A table of densities of states near the Fermi level for crystals that contain aluminium

Using AM05 as implemented in VASP, we computed the densities of states near the Fermi level of 12 crystals that contain aluminium, and the table shows them side by side. The structures themselves come from an earlier relaxation with PBEsol. One column stands apart: the mean atomic mass follows from the composition, not from the calculations.

\begin{tabular}{lrrr}
\hline
crystal & structure & mean atomic mass (u) & DOS within 0.2 eV of the Fermi level (states/eV per atom) \\
\hline
Al2SnPbO6 & Fm-3m & 47.59 & 0.48 \\
Al5Ni & Amm2 & 32.27 & 0.44 \\
AlB2 & P6/mmm & 16.20 & 0.12 \\
Al3Ga2 & Immm & 44.08 & 0.39 \\
Al2NiCu & P4/mmm & 44.05 & 0.23 \\
Mo2AlN & P6\_3/mmc & 58.22 & 0.79 \\
AlRe2B2 & Cmmm & 84.20 & 0.31 \\
AlMo3 & Pm-3n & 78.71 & 0.43 \\
Al4Pt3 & C2/m & 99.02 & 0.21 \\
Nb3Al & Pm-3n & 76.43 & 1.47 \\
Ti2AlMo & Heusler & 54.67 & 0.71 \\
Cr2AlB2 & Cmmm & 30.52 & 0.48 \\
\hline
\end{tabular}

No clear link between density of states near the Fermi level and mean atomic mass emerges from these rows. The highest density of states near the Fermi level in the table belongs to Nb3Al, at 1.47 states/eV per atom, and the lowest density of states near the Fermi level to AlB2, at 0.12 states/eV per atom.